**Comparing films with (001) faces by density of states near the Fermi level and work function**

Below you will find 16 films with (001) faces. Their density of states near the Fermi level and work function were calculated with revPBE, and SIESTA was the program used. Before these calculations, the crystal structures had been relaxed with PBEsol.

\begin{tabular}{lrrrr}
\hline
crystal & crystal structure & film & DOS within 0.2 eV of the Fermi level (states/eV per atom) & work function (eV) \\
\hline
AuPd2(001) & Cmcm & 5.9 Å & 1.231 & 5.0 \\
AlCo(001) & P2\_13 & 9.1 Å & 1.183 & 4.2 \\
Co(001) & fcc & 12.1 Å & 1.091 & 4.2 \\
TiSiGe(001) & C2/c & 6.5 Å & 0.941 & 3.6 \\
NbIrSi(001) & Pnma & 7.3 Å & 0.749 & 4.1 \\
TiB(001) & Pnma & 9.1 Å & 0.709 & 3.2 \\
CoWP(001) & Pnma & 13.4 Å & 0.670 & 3.9 \\
NiSi(001) & Pnma & 5.5 Å & 0.578 & 4.0 \\
NiRuGe2(001) & P2\_1 & 14.2 Å & 0.526 & 4.2 \\
Ta2NbV2C5(001) & Immm & 7.7 Å & 0.494 & 3.7 \\
CoNiSi2(001) & P2\_1 & 8.8 Å & 0.490 & 4.5 \\
VO2(001) & P4\_2/mnm & 5.6 Å & 0.465 & 4.5 \\
CoPdSi2(001) & P2\_1 & 13.8 Å & 0.445 & 4.6 \\
Hf2NbN3(001) & Immm & 14.2 Å & 0.429 & 2.8 \\
Si(001) & I4\_1/amd & 16.5 Å & 0.367 & 4.2 \\
AlPt(001) & P2\_13 & 9.7 Å & 0.284 & 4.3 \\
\hline
\end{tabular}

Comparing work function and density of states near the Fermi level in this table, no clear relation between the two appears.